Ionisation energy, electron affinity and band gap of selected films with (100) faces

The table lists the ionisation energy, electron affinity and band gap of 10 films with (100) faces, calculated at the HSE06@PBE level with GPAW 26.7.0. The geometries used here were obtained from an earlier relaxation with PBE.

```
crystal,crystal structure,film,ionisation energy (eV),electron affinity (eV),band gap (eV)
Zn3SO2(100),Imm2,5.2 Å,7.198,3.91,3.29
Ga4InP5(100),Imm2,7.9 Å,5.781,3.81,1.97
SiO2(100),rutile,6.4 Å,10.093,3.60,6.49
GaInAsP(100),Pmn2_1,4.1 Å,5.750,3.35,2.40
Si5Ge(100),Imm2,"5.8 Å, H-capped",5.226,3.03,2.19
Sr2ZrSnO6(100),I4/m,8.7 Å,7.253,3.02,4.24
Li3AgBrCl3(100),I4mm,5.2 Å,7.506,2.77,4.74
BaZnPF(100),P4/nmm,6.3 Å,4.235,2.70,1.53
HfSiO4(100),I-4m2,7.5 Å,7.267,2.37,4.90
ZrO2(100),I4_1/amd,4.0 Å,8.329,2.36,5.97
```

The largest band gap in the table, 6.49 eV, belongs to SiO2(100), and the smallest, 1.53 eV, to BaZnPF(100). In general, the band gap is larger where the ionisation energy is higher, although the relation is not strict. A counterexample is given by Ga4InP5(100) and GaInAsP(100). With an ionisation energy of 5.781 eV, Ga4InP5(100) exceeds GaInAsP(100) (5.750 eV) in this respect, but its band gap, 1.97 eV, is smaller than the 2.40 eV found for GaInAsP(100). Averaged over the 3 crystals that contain phosphorus, the band gap is 1.97 eV. The other crystals average 4.55 eV.